This table gives volume per atom and density for 14 crystals of four elements. Calculations done in UPET at the PET-MAD-S 1.6+D3(BJ) level. Mean atomic mass was taken from the chemical formula. No calculation involved.

```
crystal,structure,volume per atom (Å³),density (g/cm³),mean atomic mass (u)
LiGaSiO4,C2/m,9.3,4.31,24.11
ZrHfSi2O8,I-4m2,10.8,5.82,37.82
YSc4AlN6,Pm,11.3,4.64,31.65
Si4GeSnN8,Pm,11.5,4.29,29.70
AlGa6InN8,Cm,11.6,6.00,42.01
Y2InCu3O6,C2/m,14.6,5.49,48.27
AlInB2P4,Amm2,16.5,3.60,35.91
GaInCu2S4,I-42m,19.5,4.68,54.98
AlAgSeS,Cc,22.4,4.56,61.47
AlGaIn2P4,R3m,22.7,4.12,56.28
SbAsTe2S,R3m,27.8,5.78,96.79
Cd4TeSeS2,Pm,28.0,5.34,90.04
In8Te3Se3S2,P3m1,30.8,5.40,100.15
Cs2InAgI6,Fm-3m,40.7,5.10,124.99
```

Where the volume per atom is larger, the mean atomic mass is mostly higher as well. One case that does not fit: Si4GeSnN8 against ZrHfSi2O8. The volume per atom of Si4GeSnN8 is larger (11.5 Å³ against 10.8 Å³). Its mean atomic mass is lower (29.70 u against 37.82 u). Volume per atom runs from 9.3 Å³ for LiGaSiO4 up to 40.7 Å³ for Cs2InAgI6. 3 crystals contain silicon. Their mean volume per atom is 10.5 Å³. The others average 22.4 Å³.